This table holds the birefringence, band gap and refractive index of 6 crystals that contain oxygen. All values were computed in the unnamed code at the LDA level.

| crystal | birefringence, extraordinary less ordinary index | band gap (eV) | long-wavelength refractive index |
|---|---|---|---|
| Na3ClO (Pm-3m) | 0.0000 | 2.19 | 1.723 |
| TiO2 (P3_121) | 0.0377 | 3.49 | 1.915 |
| BaSnO3 (cubic perovskite) | 0.0000 | 1.14 | 2.187 |
| ZrTiO4 (I-4m2) | −0.1518 | 2.26 | 2.361 |
| YVO4 (I4_1/a) | −0.0967 | 2.79 | 2.265 |
| TiO2 (P4_2/nmc) | −0.4324 | 2.39 | 2.843 |

The band gap ranges from 1.14 eV for BaSnO3 up to 3.49 eV for TiO2 (P3_121). The refractive indices do not follow the band gaps in any clear way in these data.